The table lists the calculated minimum direct gap and mean nearest-neighbour distance of 10 crystals that contain germanium, obtained with PBEsol+D3(BJ) in SIESTA. The column for mean atomic mass reflects the formula alone, not the calculations.

| crystal | mean atomic mass (u) | minimum direct gap (eV) | mean nearest-neighbour distance (Å) |
|---|---|---|---|
| Mg2Ge (antifluorite) | 40.4 | 1.31 | 2.736 |
| ZnGeP2 (I-42d) | 50.0 | 1.30 | 2.335 |
| CdGeO3 (R-3) | 46.6 | 1.71 | 1.965 |
| GeSnO4 (Cmmm) | 42.6 | 0.49 | 1.938 |
| MgGeO3 (R-3) | 29.0 | 3.81 | 1.910 |
| ZnGeO3 (R-3) | 37.2 | 2.53 | 1.907 |
| GeO2 (rutile) | 34.9 | 1.08 | 1.898 |
| MgGeO3 (C2/c) | 29.0 | 2.56 | 1.815 |
| MgGeO3 (R-3c) | 29.0 | 2.25 | 1.803 |
| Si2GeO6 (C222) | 25.0 | 4.62 | 1.633 |

The largest minimum direct gap, 4.62 eV, belongs to Si2GeO6, the smallest, 0.49 eV, to GeSnO4. Minimum direct gap and mean atomic mass tend to move in opposite directions, a larger minimum direct gap mostly going with a lower mean atomic mass. CdGeO3 departs from this: its minimum direct gap is larger than that of GeO2 (1.71 eV against 1.08 eV), yet its mean atomic mass is higher (46.6 u against 34.9 u).